For 15 films that contain nickel I ran WC calculations in SIESTA to get the density of states near the Fermi level, work function and net spin moment per atom. The values are in the table. The crystal structures had been relaxed with PBEsol before these calculations.

| crystal | crystal structure | film | DOS within 0.2 eV of the Fermi level (states/eV per atom) | work function (eV) | net moment per atom (μB) |
|---|---|---|---|---|---|
| NiPt(110) | P4/mmm | 7.6 Å | 1.61 | 5.264 | 0.5 |
| CoNi4(001) | C2/m | 5.2 Å | 1.53 | 4.420 | 0.9 |
| NiPt2(0001) | CdI2 type | 19.4 Å | 1.50 | 5.468 | 0.5 |
| CoNiPd2(110) | Pmm2 | 6.4 Å | 1.31 | 5.044 | 0.9 |
| FeCo2Ni(100) | I-4m2 | 3.5 Å | 1.29 | 4.344 | 1.8 |
| CoNi2Cu(110) | Pmm2 | 6.0 Å | 1.25 | 5.083 | 0.8 |
| FeCoNi(100) | I4mm | 3.7 Å | 1.17 | 3.937 | 1.8 |
| MnFeNi(100) | I4mm | 3.6 Å | 1.17 | 3.867 | 2.3 |
| MnNi3(111) | – | 8 Å, Ni at the surface | 1.13 | 4.802 | 1.3 |
| FeNi2(110) | I4/mmm | 3.5 Å | 1.10 | 4.570 | 1.4 |
| Mn2Ni3Pd3(111) | – | 8 Å, Pd at the surface | 1.04 | 5.155 | 1.2 |
| Fe5CoNi4(110) | P2/m | 8.5 Å | 0.94 | 4.173 | 1.8 |
| Fe2CoNi(110) | P4/mmm | 6.1 Å | 0.90 | 4.775 | 2.0 |
| Fe2NiPt(110) | Pmmm | 6.4 Å | 0.87 | 5.014 | 1.7 |
| MnNi(110) | CsCl type | 12.2 Å | 0.61 | 4.497 | 2.2 |

Crystals with a larger net spin moment per atom mostly have a smaller work function, though not in every case. I note Fe2NiPt(110) as an exception. Against CoNi4(001), it has the larger net spin moment per atom (1.7 μB against 0.9 μB), while its work function is larger (5.014 eV against 4.420 eV). The 7 crystals that contain iron have a mean net spin moment per atom of 1.8 μB, the others one of 1.0 μB.